**Computed density, density of states near the Fermi level and mean nearest-neighbour distance for crystals that contain aluminium**

Each row of the table is one of 8 crystals that contain aluminium, and the columns give the density, density of states near the Fermi level and mean nearest-neighbour distance. These values were obtained by calculation with PBEsol in SIESTA.

| crystal | structure | density (g/cm³) | DOS within 0.2 eV of the Fermi level (states/eV per atom) | mean nearest-neighbour distance (Å) |
|---|---|---|---|---|
| Mn6AlBSb | P-6 | 7.453 | 1.0 | 2.2773 |
| La3AlC | Pm-3m | 5.503 | 0.8 | 2.7945 |
| Al2Sn | CdI2 type | 4.673 | 0.5 | 2.8920 |
| LiNb2AlO6 | Pmm2 | 4.612 | 0.4 | 1.8660 |
| Al2Ru | antifluorite | 5.142 | 0.4 | 2.5334 |
| Al2Cu | antifluorite | 4.083 | 0.3 | 2.4945 |
| AlGaAsN | Cm | 4.664 | 0.2 | 2.0788 |
| CaAl2Si2 | P-3m1 | 2.418 | 0.1 | 2.6042 |

Scanning the density column, you will find the largest value for Mn6AlBSb, at 7.453 g/cm³, and the smallest for CaAl2Si2, at 2.418 g/cm³. As a rough rule, crystals with a higher density also tend to have a higher density of states near the Fermi level. Not every pair follows this rule. Al2Ru has a higher density than Al2Sn (5.142 g/cm³ against 4.673 g/cm³), yet its density of states near the Fermi level is lower: 0.4 states/eV per atom against 0.5 states/eV per atom. Keep in mind that such calculations cannot show whether every one of these crystals can be made, and some are known only on paper.